### Crystals that contain hafnium: minimum direct gap and effective electron mass

The table below lists the minimum direct gap and effective electron mass of 7 crystals that contain hafnium, calculated with AM05 in Quantum ESPRESSO. I should mention that the geometries were relaxed with PBEsol before these calculations were done. The mean atomic mass column does not come from the calculations but from the chemical formula.

| crystal | mean atomic mass (u) | minimum direct gap (eV) | electron mass (mₑ) |
|---|---|---|---|
| ZrHfSe2O2 (Pmm2) | 77 | 0.70 | 0.225 |
| ZrHfO4 (P-4m2) | 56 | 4.33 | 0.819 |
| HfSi2O6 (C222) | 37 | 5.34 | 0.579 |
| Zr2HfO6 (C2) | 51 | 4.86 | 0.638 |
| HfO2 (Pca2_1) | 70 | 4.68 | 1.825 |
| Hf2GeO6 (C2) | 58 | 4.37 | 0.591 |
| HfSiO4 (P-6m2) | 45 | 4.98 | 0.657 |

On the whole, the minimum direct gap tends to be smaller where the mean atomic mass is higher. HfO2 and ZrHfO4 go against this. The mean atomic mass of HfO2 is higher (70 u against 56 u), but its minimum direct gap is larger than that of ZrHfO4 (4.68 eV against 4.33 eV). The minimum direct gap ranges from 0.70 eV for ZrHfSe2O2 to 5.34 eV for HfSi2O6.